For this table we calculated the band gaps of 8 crystals that contain strontium, using G0W0@PBE as implemented in VASP. The geometries going into these calculations come from a prior relaxation with PBEsol. The mean atomic mass column needs no calculation of its own, since the formula fixes it.

| crystal | structure | mean atomic mass (u) | band gap (eV) |
|---|---|---|---|
| SrGaGeH | P3m1 | 57.75 | 0.87 |
| Sr3PN | Pm-3m | 61.57 | 1.06 |
| SrZnPF | P4/nmm | 50.74 | 1.73 |
| BaSrTiO4 | I4mm | 48.12 | 3.66 |
| BaSrHfTiO6 | Pmmm | 54.73 | 3.97 |
| SrMo2PbO8 | I-4 | 51.23 | 4.78 |
| SrCaO2 | P-6m2 | 39.92 | 4.81 |
| SrZrAl2O6 | R32 | 32.88 | 5.32 |

As a rule of thumb for this set, the larger the band gap, the lower the mean atomic mass, with some exceptions. The trend does not hold for BaSrHfTiO6 and SrZnPF. BaSrHfTiO6 has a larger band gap than SrZnPF (3.97 eV and 1.73 eV). Its mean atomic mass of 54.73 u is still higher than the 50.74 u of SrZnPF. The largest band gap in this set belongs to SrZrAl2O6 (5.32 eV). The smallest belongs to SrGaGeH (0.87 eV). Averaged over the 5 crystals that contain oxygen, the band gap is 4.51 eV. For the remaining crystals it is 1.22 eV.